The table below lists the density of states near the Fermi level and lattice parameter a of 6 crystals of the NiAs type that contain tin, all calculated with WC in SIESTA.

```
crystal  DOS within 0.2 eV of the Fermi level (states/eV per atom)  a (Å)
RhSn                                                          0.38  3.948
GaSn                                                          0.42  4.356
AlSn                                                          0.45  4.432
GeSn                                                          0.47  4.066
InSn                                                          0.50  4.524
SnPb                                                          0.52  4.498
```

Of the crystals in the table, InSn has the largest lattice parameter a, at 4.524 Å, and RhSn has the smallest, at 3.948 Å. In most cases, a crystal whose lattice parameter a is larger also has a higher density of states near the Fermi level. Not every pair follows this. The density of states near the Fermi level of GaSn (0.42 states/eV per atom) is lower than that of GeSn (0.47 states/eV per atom), even though GaSn has a larger lattice parameter a, 4.356 Å against 4.066 Å. Look at AlSn 4.432 Å, GaSn 4.356 Å, InSn 4.524 Å. One element moves down its group each time, yet the lattice parameter a does not change in a single direction.